The table below lists distance to the site's neighbours and substitution energy for 9 germanium-doped crystals, all calculated at the PBEsol level with GPAW.

| crystal | crystal structure | defect | mean distance to neighbours (Å) | substitution energy (eV) |
|---|---|---|---|---|
| Y5Si3 | P6_3/mcm | Ge-doped, cell of 32 atoms | 3.178 | -0.30 |
| GaIn3S6 | R3 | Ge-doped, cell of 30 atoms | 2.548 | 1.18 |
| GaCuSe2 | I-42d | Ge-doped, cell of 32 atoms | 2.546 | 1.43 |
| AlGa2InS6 | R3 | Ge-doped, cell of 30 atoms | 2.535 | 1.22 |
| MgZnAl4S8 | F-43m | Ge-doped, cell of 28 atoms | 2.506 | 2.52 |
| AlP | wurtzite | Ge-doped, cell of 36 atoms | 2.449 | 2.44 |
| Cu2HgSiSe4 | I-4 | Ge-doped, cell of 32 atoms | 2.427 | 0.32 |
| GaCuS2 | I-42d | Ge-doped, cell of 32 atoms | 2.415 | 1.71 |
| BAs | – | Ge-doped, sheet, cell of 32 atoms | 1.976 | 1.09 |

No clear connection between distance to the site's neighbours and substitution energy appears in these results.